# Results for crystals that contain niobium: density and formation energy

For 9 crystals that contain niobium, I calculated the density and formation energy with PBE, using VASP. The values are collected below. The densities from PBE are usually slightly too low, since its volumes are slightly larger than measured.

```json
[
  {"crystal": "TaNb", "structure": "P4/nmm", "density (g/cm³)": 12.499, "formation energy (eV/atom)": -0.001},
  {"crystal": "Ta2NbVN4", "structure": "Amm2", "density (g/cm³)": 11.180, "formation energy (eV/atom)": -1.137},
  {"crystal": "NbCo6W", "structure": "P-6m2", "density (g/cm³)": 11.146, "formation energy (eV/atom)": -0.124},
  {"crystal": "HfNb2CN2", "structure": "I4/mmm", "density (g/cm³)": 9.898, "formation energy (eV/atom)": -1.053},
  {"crystal": "Nb3WMo2C3", "structure": "P3m1", "density (g/cm³)": 9.551, "formation energy (eV/atom)": -0.353},
  {"crystal": "Nb3V3Mn2", "structure": "R3m", "density (g/cm³)": 7.802, "formation energy (eV/atom)": -0.054},
  {"crystal": "NbMoO4", "structure": "P2_1/c", "density (g/cm³)": 6.444, "formation energy (eV/atom)": -2.039},
  {"crystal": "ErNbO4", "structure": "I-4m2", "density (g/cm³)": 6.030, "formation energy (eV/atom)": -3.003},
  {"crystal": "SrLi2Nb2O7", "structure": "I4/mmm", "density (g/cm³)": 4.573, "formation energy (eV/atom)": -2.723}
]
```

SrLi2Nb2O7 shows the lowest density (4.573 g/cm³), and TaNb the highest (12.499 g/cm³). Crystals with a higher formation energy tend to have a higher density as well, although the trend is not strict. One departure from the trend: Nb3V3Mn2 has a higher formation energy than Ta2NbVN4 (−0.054 eV/atom versus −1.137 eV/atom), while its density is lower (7.802 g/cm³ versus 11.180 g/cm³). Averaged over the 3 crystals that contain oxygen, the density is 5.682 g/cm³. For the rest of the table the mean is 10.346 g/cm³.